## Results for crystals that contain copper: formation energies

For this report I calculated the formation energies of 8 crystals that contain copper with PBE, using Quantum ESPRESSO 7.5, and the results are collected in the table. The column with the mean atomic mass only depends on the formula, so it is not a calculated result.

| crystal | structure | mean atomic mass (u) | formation energy (eV/atom) |
|---|---|---|---|
| Cu3Ag3Au2Sn4 | P2/m | 115.3 | 0.03 |
| GaCu7 | P2/m | 64.3 | -0.02 |
| CuSn | NiAs type | 91.1 | -0.02 |
| AlCu2Ag | R-3m | 65.5 | -0.08 |
| Zr3HfCu2 | P2/m | 96.5 | -0.15 |
| RbScCuN2 | P-4m2 | 44.4 | -0.41 |
| GaCuO2 | P4/mmm | 41.3 | -0.79 |
| TaNbCu2O6 | R3 | 49.7 | -1.94 |

There is a rough trend in the table. The crystals with a higher formation energy usually also have a higher mean atomic mass. An example that breaks the pattern is GaCu7 compared with Zr3HfCu2. Its formation energy (-0.02 eV/atom) is higher than that of Zr3HfCu2 (-0.15 eV/atom), and still its mean atomic mass (64.3 u) is lower than the 96.5 u of Zr3HfCu2.